## Films that contain tin: calculated density of states near the Fermi level and work function

Calculations with HSE06 in the unnamed code provided the density of states near the Fermi level and work function of the 7 films that contain tin listed here. The crystal structures were relaxed beforehand with r2SCAN.

| crystal | crystal structure | film | DOS within 0.2 eV of the Fermi level (states/eV per atom) | work function (eV) |
|---|---|---|---|---|
| Nb4Sn3(101) | I4/mmm | 3.5 Å | 0.74 | 3.69 |
| La2Ni2Sn(100) | P4/mbm | 3.7 Å | 0.67 | 2.33 |
| Cu2Sn3(0001) | P6_3/mmc | 6.3 Å | 0.54 | 4.05 |
| RuSn2(100) | I4/mcm | 15.9 Å | 0.52 | 4.32 |
| NiIrSn4(101) | P4/mmm | 14.5 Å | 0.26 | 4.33 |
| ZrHfSn(10-10) | P-62m | 20.0 Å | 0.48 | 3.83 |
| NiPdSn4(101) | P4/mmm | 14.6 Å | 0.35 | 4.25 |

In this set, NiIrSn4(101) has the lowest density of states near the Fermi level, 0.26 states/eV per atom, and Nb4Sn3(101) the highest, 0.74 states/eV per atom. Crystals with a higher density of states near the Fermi level mostly have a smaller work function.

The tendency fails for Nb4Sn3(101) and La2Ni2Sn(100). Although Nb4Sn3(101) has the higher density of states near the Fermi level, 0.74 states/eV per atom against 0.67 states/eV per atom, its work function of 3.69 eV is larger than the 2.33 eV of La2Ni2Sn(100). Crystals that contain nickel, 3 in this table, reach a mean density of states near the Fermi level of 0.43 states/eV per atom. The remaining crystals have a mean of 0.57 states/eV per atom.